Listed below are 7 crystals of space group P-4m2 together with their maximum atomic spin moments, as obtained from calculations with RPBE in SIESTA. The geometries were not optimized with the present method. They had been relaxed with PBEsol in advance. Mean atomic masses are also listed. They follow from the formula of each crystal rather than from the calculations.

```
crystal    max. spin moment of an atom (μB)  mean atomic mass (u)
TiNbO4                                0.495                  34.1
Fe3Co2Cu7                             2.777                  60.9
Fe3Co2Ni7                             2.856                  58.0
Fe3Co2Pt7                             3.188                 137.6
Fe3Co2Pd7                             3.224                  85.9
Mn2SeO                                3.982                  51.2
Mn2SO                                 3.987                  39.5
```

No clear relation between maximum atomic spin moment and mean atomic mass can be seen in this table.